### Elemental crystals: product of resistivity and mean free path, density of states near the Fermi level, density and Drude plasma energy

Here we collect 12 elemental crystals. For each one the table gives the product of resistivity and mean free path, density of states near the Fermi level, density and Drude plasma energy, calculated with rev-vdW-DF2 using VASP.

```
crystal  structure  resistivity × mean free path (×10⁻¹⁶ Ω m²)  DOS within 0.2 eV of the Fermi level (states/eV per atom)  density (g/cm³)  Drude plasma energy (eV)
Ir             fcc                                       3.717                                                      0.948           22.189                      10.5
Mg             hcp                                       9.440                                                      0.379            1.783                       7.8
Mo             bcc                                       5.897                                                      0.628           10.246                       8.8
Nb             bcc                                       3.926                                                      1.543            8.572                       9.2
Ag             hcp                                       8.413                                                      0.287           10.383                       9.0
Li             bcc                                       9.483                                                      0.481            0.565                       6.7
Ti             fcc                                       5.261                                                      1.694            4.702                       6.0
Hf             fcc                                       5.948                                                      1.445           13.560                       6.5
Pt             fcc                                       3.527                                                      1.851           21.036                       8.7
Ag             fcc                                       8.478                                                      0.268           10.423                       9.1
Ni             fcc                                       4.058                                                      1.667            9.162                       7.1
W              bcc                                       7.954                                                      0.463           19.302                       7.8
```

Crystals with a larger product of resistivity and mean free path tend to have a lower density of states near the Fermi level, though not in every case. Not every pair follows this. For Li the product of resistivity and mean free path is 9.483 ×10⁻¹⁶ Ω m² and the density of states near the Fermi level is 0.481 states/eV per atom. For Ag (hcp) they are 8.413 ×10⁻¹⁶ Ω m² and 0.287 states/eV per atom. So the larger product of resistivity and mean free path here comes with the higher density of states near the Fermi level. Taking only the 6 crystals that have the fcc structure, the mean density of states near the Fermi level comes to 1.312 states/eV per atom. The rest of the table gives 0.630 states/eV per atom. Mo and Hf almost match in product of resistivity and mean free path, at 5.897 ×10⁻¹⁶ Ω m² and 5.948 ×10⁻¹⁶ Ω m², but differ clearly in density of states near the Fermi level, at 0.628 states/eV per atom and 1.445 states/eV per atom. Among these crystals, Pt has the highest density of states near the Fermi level (1.851 states/eV per atom) and Ag (fcc) the lowest (0.268 states/eV per atom).